I used VASP with PBE to calculate the density and mean nearest-neighbour distance of 10 crystals that contain antimony, and the table lists the results. Unlike the other columns, the mean atomic mass was not calculated but derived from the formula of each crystal.

| crystal | structure | mean atomic mass (u) | density (g/cm³) | mean nearest-neighbour distance (Å) |
|---|---|---|---|---|
| PbSb | rock salt | 164.48 | 8.41 | 3.19 |
| Cd2AgAuSb2 | P-4m2 | 128.86 | 8.61 | 2.89 |
| AlIn5Sb6 | P3m1 | 110.97 | 5.20 | 2.83 |
| Ba3Mg2Zr3Sb10 | Amm2 | 108.44 | 6.33 | 3.01 |
| In4SbAs3 | Amm2 | 100.73 | 5.34 | 2.70 |
| Ga2SbAs | Ima2 | 84.03 | 5.20 | 2.55 |
| Be3BiSb | Pmm2 | 71.56 | 5.97 | 2.51 |
| Al2InSb2N | I-4m2 | 71.05 | 5.11 | 2.40 |
| Ta3SbO10 | P4mm | 58.90 | 5.12 | 1.92 |
| ScAl2Ga4SbN8 | I-4m2 | 38.23 | 5.00 | 1.98 |

Where one crystal has a higher mean atomic mass than another, its mean nearest-neighbour distance is in most cases larger too. Compared with Ba3Mg2Zr3Sb10, Cd2AgAuSb2 has a higher mean atomic mass, 128.86 u against 108.44 u. Its mean nearest-neighbour distance, however, is smaller: 2.89 Å for Cd2AgAuSb2 and 3.01 Å for Ba3Mg2Zr3Sb10. Among these crystals, the mean nearest-neighbour distance reaches its maximum of 3.19 Å for PbSb and its minimum of 1.92 Å for Ta3SbO10.

These calculations say nothing about whether every crystal listed can be made, and some exist only on paper.